### Densities of states near the Fermi level across crystals that contain tungsten, calculated values

I ran LAK calculations in VASP 6.6.1 for 15 crystals that contain tungsten and collected their densities of states near the Fermi level in the table below. The geometries come from an earlier relaxation with r2SCAN. I derived the mean atomic mass from each formula. It is not an output of the calculations.

```
crystal	DOS within 0.2 eV of the Fermi level (states/eV per atom)	mean atomic mass (u)
ZrTaWN3 (P3m1)	0.429	83.01
Sr2WMoO6 (Fm-3m)	0.157	55.10
TiTaWC (P-6m2)	0.739	106.17
WC2 (P6_222)	0.301	69.29
Zr3WN4 (Pm-3m)	0.464	64.19
ZrWMo (Imma)	0.437	123.67
WAs2 (C2/m)	0.331	111.23
Cu3W4 (P6/mmm)	0.766	132.29
HfTiW2Si4 (Pm)	0.529	88.30
HfWO4 (Cmmm)	0.740	71.05
TaNbWP3 (Cm)	0.346	91.77
ZrHf2WC4 (C2/m)	0.277	85.01
W2Si (P-31m)	0.387	131.92
TiWSi2 (Pmc2_1)	0.644	71.97
ZrTi2WN2 (Amm2)	0.509	66.47
```

Cu3W4 has the highest density of states near the Fermi level in the table, at 0.766 states/eV per atom, and Sr2WMoO6 the lowest density of states near the Fermi level, at 0.157 states/eV per atom. Knowing the mean atomic mass of a crystal in this set tells me little about its density of states near the Fermi level. I split the table into the 4 crystals that contain titanium and the remainder. The mean density of states near the Fermi level is 0.605 states/eV per atom in the first group and 0.421 states/eV per atom in the second.